Using CP2K with PBE, lattice parameter a, density and formation energy were computed for 9 crystals of space group P4/mbm, and these values make up the table below.

| crystal | a (Å) | density (g/cm³) | formation energy (eV/atom) |
|---|---|---|---|
| Ge2Sn3 | 8.0825 | 6.52 | 0.209 |
| Al3Ge2 | 7.7609 | 4.10 | 0.178 |
| LiRh2Si2 | 7.0454 | 6.51 | -0.723 |
| Hf2AlNi2 | 6.9677 | 10.36 | -0.650 |
| SrHfO3 | 5.7855 | 7.50 | -3.426 |
| NaNbO3 | 5.5405 | 4.45 | -2.503 |
| Hf2Ni2Sn | 7.1145 | 11.51 | -0.594 |
| Sr2TiIrO6 | 5.5856 | 6.84 | -2.399 |
| Nb3B2 | 6.2118 | 7.84 | -0.684 |

Lattice parameter a and formation energy tend to move together here, a larger lattice parameter a mostly coming with a higher formation energy. Compare LiRh2Si2 with Hf2AlNi2. With 7.0454 Å against 6.9677 Å, LiRh2Si2 has the larger lattice parameter a, and still its formation energy is lower: -0.723 eV/atom against -0.650 eV/atom. At the top of the range stands Ge2Sn3, with a formation energy of 0.209 eV/atom. At the bottom stands SrHfO3, with -3.426 eV/atom. Volumes from PBE are usually slightly larger than measured ones, which makes the densities slightly too low.